**Table of bulk modulus and transverse speed of sound for crystals of space group Pa-3**

The table lists the bulk modulus and transverse speed of sound of 8 crystals of space group Pa-3. I calculated all values with PBE in VASP 6.6.1.

```
crystal  bulk modulus (GPa)  transverse speed of sound (km/s)
SrTe2                 24.66                              1.19
CdS2                  57.40                              2.20
ZnS2                  70.31                              2.90
RuTe2                113.85                              2.97
RuSe2                140.16                              3.43
RuS2                 173.31                              4.48
PtP2                 176.63                              3.62
SnO2                 189.81                              3.69
```

The bulk modulus is highest for SnO2 (189.81 GPa) and lowest for SrTe2 (24.66 GPa). Crystals with a higher bulk modulus mostly have a higher transverse speed of sound as well. Against this trend, PtP2 has a transverse speed of sound of 3.62 km/s, which is lower than the 4.48 km/s of RuS2, although its bulk modulus of 176.63 GPa is higher than the 173.31 GPa of RuS2. Along RuS2 173.31 GPa, RuSe2 140.16 GPa, RuTe2 113.85 GPa, where one element moves down its group, the bulk modulus falls step by step.